The table that follows gives calculated values of maximum atomic spin moment and substitution energy for 7 point defects in crystals that contain tin. All calculations were run in VASP 6.6.1 with PBEsol.

```
crystal,crystal structure,defect,max. spin moment of an atom (μB),substitution energy (eV)
Cu2ZnSnS4,I-4,"Cr-doped, cell of 32 atoms",2.14,0.077
VCo2Sn,Heusler,"Sb-doped, cell of 32 atoms",1.02,0.282
NbCoSn,I-4m2,"Fe-doped, −1.5% biaxial strain in the (001) plane, cell of 24 atoms",0.60,0.907
MnSnO3,R3c,"Bi-doped, cell of 40 atoms",4.32,1.341
SiGe2SnO8,C2,"Bi-doped, cell of 24 atoms",0.24,3.245
SrSnF4,R-3m,"S-doped, cell of 24 atoms",0.22,4.614
SnO2,P4_2/mnm,"P-doped, cell of 24 atoms",0.35,6.144
```

Within this set, P-doped SnO2 shows the highest substitution energy and Cr-doped Cu2ZnSnS4 the lowest. A higher substitution energy generally goes along with a smaller maximum atomic spin moment in this table. Counter to this trend, the substitution energy of Bi-doped MnSnO3 (1.341 eV) is higher than that of Sb-doped VCo2Sn (0.282 eV), and yet the maximum atomic spin moment of Bi-doped MnSnO3 (4.32 μB) is larger than that of Sb-doped VCo2Sn (1.02 μB). Averaged over the 3 crystals that contain oxygen, the substitution energy is 3.577 eV, whereas the others average 1.470 eV. Each defect is taken as neutral, and its energy is stated for atoms exchanged with the pure elements.